Here you'll find 9 crystals that contain aluminium. For each, the Fermi velocity, shear modulus and Debye temperature were calculated with LDA in Quantum ESPRESSO.

| crystal | structure | mean Fermi velocity (×10⁵ m/s) | shear modulus (GPa) | elastic Debye temperature (K) |
|---|---|---|---|---|
| AlCuGe | half-Heusler | 7.678 | 10.2 | 181.0 |
| Al2AsP | R-3m | 7.207 | 49.6 | 459.2 |
| Al2PN | R-3m | 8.437 | 57.9 | 596.2 |
| HfAlCu2 | Heusler | 7.786 | 58.0 | 336.2 |
| ScAlCu2 | Heusler | 5.742 | 58.2 | 432.9 |
| LiAl2Ru | Heusler | 7.490 | 67.1 | 508.9 |
| Al2CoCu | Heusler | 5.764 | 73.4 | 502.3 |
| AlRu | CsCl type | 5.725 | 120.1 | 539.8 |
| TiAlN2 | P4/mmm | 6.740 | 204.7 | 1034.3 |

TiAlN2 comes out on top for Debye temperature with 1034.3 K, while AlCuGe sits at the bottom with 181.0 K. There is a general tendency here: the Debye temperature is mostly higher where the shear modulus is higher. Not every pair fits. The shear modulus of Al2CoCu is higher than that of Al2PN (73.4 GPa against 57.9 GPa), and still the Debye temperature of Al2CoCu is lower (502.3 K against 596.2 K). HfAlCu2 breaks the pattern too when set against Al2AsP. Its shear modulus is higher (58.0 GPa compared with 49.6 GPa), but the Debye temperature of HfAlCu2 (336.2 K) is lower than that of Al2AsP (459.2 K). The mean Debye temperature is 363.1 K across the 4 crystals that contain copper, compared with 627.7 K across the others.